Results for crystals that contain tin: effective electron mass and minimum direct gap

Using VASP at the r2SCAN level, we obtain the effective electron mass and minimum direct gap of 11 crystals that contain tin, listed in the table. The crystal structures stem from an earlier relaxation with PBE.

```
crystal               electron mass (mₑ)  minimum direct gap (eV)
Si4GeSn (Imm2)                      0.28                      0.5
Sc2GeSnO6 (R3)                      0.83                      2.5
SiGe7Sn2C10 (C2)                    0.34                      1.7
Mg4SiSnO8 (C2/m)                    0.35                      3.6
CaSn2PbO6 (Pmm2)                    0.26                      2.6
TiSi2SnO8 (P3)                      2.98                      4.0
Hf3SnO8 (Pmm2)                      0.47                      3.2
BaSrCaMgSn2O8 (P3m1)                0.39                      2.6
Sn2Pb3Te3Se2 (I4mm)                 0.23                      0.4
Sr3Hf2SnO9 (P4/mmm)                 0.43                      3.8
Cs2Sn2Br3Cl3 (P4mm)                 0.17                      0.9
```

TiSi2SnO8 gives the largest effective electron mass, 2.98 mₑ. At the other end, Cs2Sn2Br3Cl3 gives 0.17 mₑ. The table shows a tendency for the effective electron mass to increase with the minimum direct gap. Mg4SiSnO8 departs from this tendency. Its minimum direct gap is larger than that of Sc2GeSnO6 (3.6 eV against 2.5 eV), but its effective electron mass is smaller (0.35 mₑ against 0.83 mₑ).